For 19 crystals of four elements we calculated band gaps with HSE06@PBE, using GPAW 26.7.0, and collected the results in the table. Structural relaxation was done beforehand, with r2SCAN. The mean atomic mass is not a result of the calculations. It follows directly from the formula. Not all of the crystals listed here are necessarily possible to make, and calculations of this kind cannot tell. Some exist only on paper.

| crystal | structure | mean atomic mass (u) | band gap (eV) |
|---|---|---|---|
| Ba3AlPO7 | P6_3mc | 48.49 | 5.0 |
| K2TaBiO6 | Fm-3m | 56.41 | 2.4 |
| GaInHgTe4 | I-4 | 127.93 | 1.1 |
| ZnPbSeS | P6_3mc | 95.90 | 1.2 |
| GaInCdSe4 | I-4 | 87.55 | 1.9 |
| Zn3CdTe3Se | R3m | 96.29 | 1.7 |
| Zr2HfPb3S9 | P3m1 | 84.74 | 1.8 |
| ZnCdHgTe3 | Cm | 126.86 | 1.0 |
| Zn4AlInO7 | P6_3/mmc | 39.64 | 3.1 |
| Zr2SnPb3O9 | Cmmm | 71.12 | 3.7 |
| ZrSn2Pb3O9 | Pmm2 | 72.95 | 3.1 |
| Zn3Cd2SeS4 | Cm | 62.82 | 2.4 |
| Bi3AsTe5Se | Cm | 141.88 | 0.9 |
| ZrSn2Pb3O9 | Amm2 | 72.95 | 3.8 |
| MgZn2CdTe4 | Cm | 97.23 | 2.0 |
| LaYAl2O6 | P-3m1 | 37.78 | 5.2 |
| Na3PN2O6 | Imm2 | 18.66 | 4.1 |
| CaMg2CdO4 | Cm | 33.14 | 3.3 |
| Zn2CdHgTe4 | Cm | 119.27 | 1.1 |

The largest band gap in the table belongs to LaYAl2O6, at 5.2 eV. At the other end is Bi3AsTe5Se, with 0.9 eV. In most pairs, the crystal with the higher mean atomic mass has the smaller band gap. ZrSn2Pb3O9 (Amm2) and K2TaBiO6 go against this. The mean atomic mass is 72.95 u for ZrSn2Pb3O9 (Amm2) and 56.41 u for K2TaBiO6, while the band gap is 3.8 eV for ZrSn2Pb3O9 (Amm2) and 2.4 eV for K2TaBiO6, so ZrSn2Pb3O9 (Amm2) has the larger band gap despite its higher mean atomic mass. The same happens for Ba3AlPO7 and CaMg2CdO4. Although Ba3AlPO7 has the higher mean atomic mass of the two (48.49 u for Ba3AlPO7, 33.14 u for CaMg2CdO4), its band gap is larger, with 5.0 eV against 3.3 eV for CaMg2CdO4. A mean band gap of 3.7 eV holds for the 9 crystals that contain oxygen, compared with 1.5 eV for the others.